### Minimum direct gap, electron affinity and ionisation energy in films that contain germanium, calculated values

This entry gives minimum direct gap, electron affinity and ionisation energy for 16 films that contain germanium. The values come from HSE06@PBE calculations in GPAW 26.7.0. Relaxation of the structures was done earlier, with r2SCAN.

```
crystal          crystal structure              film  minimum direct gap (eV)  electron affinity (eV)  ionisation energy (eV)
GeSnTe2(010)                    Cm            12.9 Å                    1.084                     3.9                   4.889
Si3Ge(010)                  Pmc2_1  20.1 Å, H-capped                    1.193                     3.5                   4.657
Ge2TeSe(010)                    Cm            12.1 Å                    1.290                     4.0                   5.065
GeSnTeSe(11-20)                R3m             8.4 Å                    1.354                     3.9                   5.066
SiGe3(11-20)                   R3m   9.9 Å, H-capped                    1.611                     3.1                   4.719
MgGeN2(11-20)                  R3m             9.6 Å                    1.932                     3.8                   5.761
CdGeO3(11-20)                 R-3c             7.9 Å                    2.445                     5.3                   7.766
SiGe4(100)                    C2/m   5.7 Å, H-capped                    2.551                     2.9                   5.390
SiGe(11-20)               wurtzite   7.9 Å, H-capped                    2.848                     2.8                   5.103
Li2GePbS4(100)               I-42m             9.7 Å                    2.870                     4.0                   6.763
CsGeBr2Cl(010)                  Cm            16.0 Å                    3.045                     3.0                   6.039
GeO2(100)                     Pbcn             6.5 Å                    3.918                     6.0                   9.767
Al4GeO8(001)                  C2/m            22.8 Å                    3.993                     3.9                   7.889
SiGeO4(001)                P-42_1m             5.6 Å                    5.200                     4.5                   9.395
Al2Ge2O7(001)                 C2/c            13.7 Å                    5.386                     3.8                   9.188
Li2GeO3(100)                Cmc2_1             4.8 Å                    5.514                     1.8                   7.339
```

Li2GeO3(100) has the largest minimum direct gap in the table, 5.514 eV. GeSnTe2(010) has the smallest minimum direct gap, 1.084 eV. There is a tendency here. Crystals with a larger minimum direct gap usually have a higher ionisation energy. Compare Li2GeO3(100) with GeO2(100). Li2GeO3(100) has the larger minimum direct gap (5.514 eV against 3.918 eV), but its ionisation energy is lower (7.339 eV against 9.767 eV). A further case runs against the trend. CsGeBr2Cl(010) has a larger minimum direct gap than CdGeO3(11-20) (3.045 eV and 2.445 eV). Even so, the ionisation energy of CsGeBr2Cl(010) is lower than that of CdGeO3(11-20) (6.039 eV and 7.766 eV). The 6 crystals that contain oxygen have a mean minimum direct gap of 4.409 eV. The others have a mean minimum direct gap of 1.978 eV.